**Calculated shear modulus, Debye temperature and band gap for crystals of space group Pmn2_1**

Below, the table shows the shear modulus, Debye temperature and band gap of 10 crystals of space group Pmn2_1, as we calculate them with r2SCAN in VASP. Unlike the other columns, the mean atomic mass is not a calculated result but follows from the formula.

```
crystal,shear modulus (GPa),elastic Debye temperature (K),band gap (eV),mean atomic mass (u)
RuSbAs,100.0,419.6,0.2,99.25
Cd2TeS,15.6,184.6,0.8,96.12
Ag3AsSe4,11.1,157.1,0.3,89.30
AlInAs2,36.4,311.6,1.1,72.91
RuAsP,133.6,561.9,0.5,68.99
GaAlAs2,46.2,373.9,1.7,61.64
Ga2AsP,53.0,396.4,1.6,61.34
ScInN2,49.2,417.6,1.9,46.95
YScO3,66.2,525.8,2.7,36.37
GaBPN,132.1,788.5,1.2,31.38
```

The shear modulus ranges from 11.1 GPa for Ag3AsSe4 up to 133.6 GPa for RuAsP. Crystals with a higher shear modulus tend to have a higher Debye temperature as well. RuSbAs does not follow this trend. Its shear modulus is higher than that of YScO3 (100.0 GPa against 66.2 GPa), but its Debye temperature is lower (419.6 K against 525.8 K).